### Computed minimum direct gaps of crystals of four elements

The following minimum direct gaps values were obtained from GPAW 26.7.0 calculations with LDA. The set comprised 14 crystals of four elements. The geometries used were taken from prior relaxations with PBE. Unlike the other columns, the mean atomic mass came directly from the composition.

| crystal | mean atomic mass (u) | minimum direct gap (eV) |
|---|---|---|
| ZnCd2Se2S (I-4m2) | 80.0 | 0.499 |
| LaAlBi2O6 (R3) | 68.0 | 2.773 |
| Zr3Ti2Pb5O15 (R3m) | 65.8 | 2.648 |
| Ba2ZrSnO6 (P4/mmm) | 58.1 | 2.243 |
| La2LuAlO6 (P4/mmm) | 57.6 | 1.282 |
| SrLaGaO4 (I4mm) | 51.5 | 3.474 |
| CaZr2SnO6 (P4/mmm) | 43.7 | 2.561 |
| BaSrTi2O6 (Amm2) | 41.7 | 2.393 |
| SiGeSn2O8 (Cmmm) | 38.8 | 1.007 |
| Li2TaNbO6 (R-3) | 38.4 | 2.870 |
| Y2SiGeO7 (Cm) | 35.5 | 4.229 |
| ScInSi2O7 (C2) | 29.8 | 3.330 |
| Si4SN4O (Cm) | 21.6 | 4.733 |
| LiMgAlF6 (P-31c) | 19.1 | 7.262 |

- Of all entries, LiMgAlF6 had the largest minimum direct gap (7.262 eV) and ZnCd2Se2S the smallest (0.499 eV).
- In most cases, the crystals with the larger minimum direct gap showed the lower mean atomic mass.
- LaAlBi2O6 and SiGeSn2O8 went against this trend. LaAlBi2O6 had the larger minimum direct gap of the two (2.773 eV against 1.007 eV), yet its mean atomic mass was higher: 68.0 u against 38.8 u.